Calculations with SevenNet-l3i5, run in SevenNet, provide the mean nearest-neighbour distance and density of the 14 crystals that contain phosphorus listed below. Mean atomic masses are fixed by the chemical formula and therefore require no calculation.

| crystal | mean nearest-neighbour distance (Å) | mean atomic mass (u) | density (g/cm³) |
|---|---|---|---|
| Mg2PCl (P3m1) | 2.492 | 28.76 | 2.2 |
| Mg2PBr (P3m1) | 2.575 | 39.87 | 2.9 |
| Cu3Si2GeP6 (C2) | 2.278 | 42.11 | 3.8 |
| Al2SbP (R-3m) | 2.622 | 51.67 | 4.4 |
| Mg2CdAsP (P3m1) | 2.668 | 53.38 | 4.2 |
| EuMn2P2 (P-3m1) | 2.376 | 64.76 | 6.3 |
| GaIn2P3 (P3m1) | 2.477 | 65.38 | 4.4 |
| InP (R-3m) | 2.421 | 72.90 | 4.5 |
| Ga2SbP (P3m1) | 2.453 | 73.05 | 4.9 |
| AlInSbP (Pm) | 2.520 | 73.63 | 4.4 |
| Ru2P (Pnma) | 2.299 | 77.70 | 9.6 |
| GaIn5As5P (Cm) | 2.585 | 87.45 | 5.2 |
| HoP (rock salt) | 2.820 | 97.95 | 7.3 |
| WP (WC type) | 2.457 | 107.41 | 12.3 |

Among the crystals in the table, WP has the highest density, at 12.3 g/cm³, while Mg2PCl has the lowest, at 2.2 g/cm³. As a rule, those crystals whose density is higher also have a mean atomic mass that is higher. Not every crystal fits. EuMn2P2 has a higher density than AlInSbP (6.3 g/cm³ against 4.4 g/cm³), but a lower mean atomic mass (64.76 u against 73.63 u). Although its atoms are heavier, AlInSbP is the less dense of the two because they take up more room, with a volume per atom of 28.06 Å³ against 17.15 Å³ for EuMn2P2. Splitting the table into the 3 crystals that contain magnesium and the remainder gives mean densities of 3.1 g/cm³ and 6.1 g/cm³, respectively.